## Defect formation energy and density of states near the Fermi level of point defects in crystals that contain copper

Below are 19 point defects in crystals that contain copper. For each one the table gives the defect formation energy and density of states near the Fermi level, as calculated with PBEsol in VASP 6.6.1.

```
crystal     crystal structure                                                       defect  defect formation energy (eV)  DOS within 0.4 eV of the Fermi level (states/eV per atom)
ZrCuSiP                P4/nmm                                  P vacancy, cell of 31 atoms                         2.511                                                       0.22
Cu3Au5                 I4/mmm  Au-on-Cu antisite (next to 8 Au and 4 Cu), cell of 32 atoms                        −0.129                                                       0.28
Ga2Cu                  P4/mmm                                 Cu vacancy, cell of 23 atoms                         0.203                                                       0.30
BaCu4As2                 R-3m                  Cu vacancy (13-fold site), cell of 27 atoms                         0.267                                                       0.30
ZnCu7                    P2/m                   Cu vacancy (site 3 of 5), cell of 31 atoms                         1.259                                                       0.31
Ca2Al7Cu                 P4mm                 Ca vacancy (next to 16 Al), cell of 39 atoms                         2.750                                                       0.31
SrCu2Sb2               P4/nmm                   Cu vacancy (5-fold site), cell of 29 atoms                         0.258                                                       0.32
LaCuSb2                P4/nmm                                 La vacancy, cell of 31 atoms                         4.397                                                       0.37
Al4CuRu                  R-3m                             H interstitial, cell of 25 atoms                        −0.100                                                       0.37
MnCuSb                  I-4m2                          Cu-on-Sb antisite, cell of 24 atoms                         1.438                                                       0.43
NiCuSi           half-Heusler                          Cu-on-Ni antisite, cell of 24 atoms                         0.669                                                       0.44
CuSe2                    Pnnm                            Se interstitial, cell of 25 atoms                         1.966                                                       0.45
Ni4CuAuSn2               R-3m                          Cu-on-Au antisite, cell of 32 atoms                        −0.012                                                       0.52
CuPt2W                 P4/mmm                             O interstitial, cell of 33 atoms                         1.519                                                       0.52
TiNbAl5Cu              P4/mmm                          Al-on-Ti antisite, cell of 32 atoms                         0.587                                                       0.53
AlNiCu                   P3m1                          Cu-on-Ni antisite, cell of 27 atoms                         0.266                                                       0.54
LaCu5                  P6/mmm                   Cu vacancy (6-fold site), cell of 35 atoms                         0.769                                                       0.62
Ti2AlCu                  Pmmm                          Ti-on-Cu antisite, cell of 32 atoms                         0.793                                                       1.01
CoNiCu                   I4mm                                 Ni vacancy, cell of 26 atoms                         1.790                                                       1.06
```

For density of states near the Fermi level, the extremes are the Ni vacancy in CoNiCu (1.06 states/eV per atom), with the highest value, and the P vacancy in ZrCuSiP (0.22 states/eV per atom), with the lowest value. Knowing the density of states near the Fermi level of a crystal in this set tells you little about its defect formation energy. Of the crystals listed, 4 contain nickel. Their mean density of states near the Fermi level is 0.64 states/eV per atom, while the others have a mean of 0.42 states/eV per atom.

The defects here carry no charge. Energies are given for atoms exchanged with the pure elements.